**Results for crystals of space group C2/m that contain germanium: Young's modulus and transverse speed of sound**

This table collects 15 crystals of space group C2/m that contain germanium. Their Young's modulus and transverse speed of sound were calculated with UPET 0.3.1 at the PET-OMAD-S level.

```
crystal     Young's modulus (GPa)  transverse speed of sound (km/s)
NbW2Si4Ge2                    337                              3.88
SiGe2                         108                              3.14
Y2Ge2O7                       122                              3.12
Ge3SnS4                        77                              2.51
GeSnSeS3                       72                              2.50
Ge4TeSe2S                      84                              2.40
GeSn3Se2S6                     66                              2.37
Ge4Te2SeS                      81                              2.32
Ge3SnSe4                       73                              2.19
GeSn4PbSe6                     67                              1.98
GeSn2Se4                       52                              1.84
GeSn2Te4                       56                              1.84
Ba3Ge7Pb2                      49                              1.64
BaGe2Pb                        41                              1.45
Ba3Ge2Pb7                      35                              1.22
```

Of all entries, Ba3Ge2Pb7 has the lowest transverse speed of sound and NbW2Si4Ge2 the highest, at 1.22 km/s and 3.88 km/s respectively. Crystals with a higher Young's modulus tend to have a higher transverse speed of sound as well, though not in every case. The trend does not hold for Ge4Te2SeS and GeSnSeS3. Ge4Te2SeS has a higher Young's modulus than GeSnSeS3 (81 GPa and 72 GPa). Its transverse speed of sound of 2.32 km/s is still lower than the 2.50 km/s of GeSnSeS3. Ge4TeSe2S likewise does not follow the tendency when set against Ge3SnS4. With 84 GPa, its Young's modulus is higher than the 77 GPa of Ge3SnS4, while its transverse speed of sound is lower, at 2.40 km/s compared with 2.51 km/s. Averaged over the 3 crystals that contain barium, the transverse speed of sound is 1.44 km/s. For the remaining crystals it is 2.51 km/s.